A table of mean nearest-neighbour distance and band gap for films that contain scandium

Here we present mean nearest-neighbour distance and band gap for 9 films that contain scandium, all calculated with r2SCAN+D3(BJ) in the unnamed plane-wave code.

```
crystal             crystal structure                     film  mean nearest-neighbour distance (Å)  band gap (eV)
Sc2VN3(10-10)                   P-3m1                    8.0 Å                                 2.03          0.000
ScCuSi(10-10)                       –  11 Å, Sc at the surface                                 2.53          0.000
Sc6In2O(111)                    Fm-3m                   20.5 Å                                 2.42          0.000
LiSc2Cu3Si3(10-10)                  –  11 Å, Li at the surface                                 2.51          0.000
ScN(001)                    rock salt                    6.8 Å                                 2.19          0.530
NaScZn4N4(100)                   P2/m                    5.8 Å                                 2.05          1.066
ScGa2N3(110)                        –  10 Å, Sc at the surface                                 1.95          1.458
ScAl2InN4(11-20)                 P3m1                    5.0 Å                                 1.91          1.498
Y2ScAlO6(11-20)                 P-6m2                    5.3 Å                                 1.96          3.460
```

As a general tendency, the mean nearest-neighbour distance is smaller in crystals whose band gap is larger. For ScN(001) and Sc2VN3(10-10) the pattern is reversed: ScN(001) leads in band gap (0.530 eV against 0.000 eV), yet its mean nearest-neighbour distance is larger (2.19 Å against 2.03 Å). Among these crystals, ScCuSi(10-10) has the largest mean nearest-neighbour distance (2.53 Å) and ScAl2InN4(11-20) the smallest (1.91 Å).